For 6 crystals of three elements, the maximum atomic spin moment and Fermi velocity were calculated at the RPBE level in VASP 6.6.1. The results are tabulated below. The crystal structures had been relaxed with PBE beforehand. The mean atomic mass listed was obtained from the formula of each crystal.

```json
[
  {"crystal": "Zn2CoMo", "structure": "P4/mmm", "max. spin moment of an atom (μB)": 1.6, "mean Fermi velocity (×10⁵ m/s)": 2.664, "mean atomic mass (u)": 71.4},
  {"crystal": "InCoCu", "structure": "P3m1", "max. spin moment of an atom (μB)": 1.2, "mean Fermi velocity (×10⁵ m/s)": 2.880, "mean atomic mass (u)": 79.1},
  {"crystal": "MnZnPd2", "structure": "Pmmm", "max. spin moment of an atom (μB)": 3.9, "mean Fermi velocity (×10⁵ m/s)": 6.374, "mean atomic mass (u)": 83.3},
  {"crystal": "MnFeTe2", "structure": "P-3m1", "max. spin moment of an atom (μB)": 3.7, "mean Fermi velocity (×10⁵ m/s)": 3.649, "mean atomic mass (u)": 91.5},
  {"crystal": "Co2PdPt", "structure": "Pmmm", "max. spin moment of an atom (μB)": 1.9, "mean Fermi velocity (×10⁵ m/s)": 2.934, "mean atomic mass (u)": 104.8},
  {"crystal": "MnAlAu2", "structure": "Heusler", "max. spin moment of an atom (μB)": 3.8, "mean Fermi velocity (×10⁵ m/s)": 7.980, "mean atomic mass (u)": 119.0}
]
```

As a rule, where the maximum atomic spin moment was larger, the Fermi velocity was higher too. Against the tendency, Zn2CoMo shows a larger maximum atomic spin moment than InCoCu (1.6 μB vs. 1.2 μB), while its Fermi velocity is lower (2.664 ×10⁵ m/s vs. 2.880 ×10⁵ m/s). The 3 crystals that contain manganese had a mean Fermi velocity of 6.001 ×10⁵ m/s, the others one of 2.826 ×10⁵ m/s.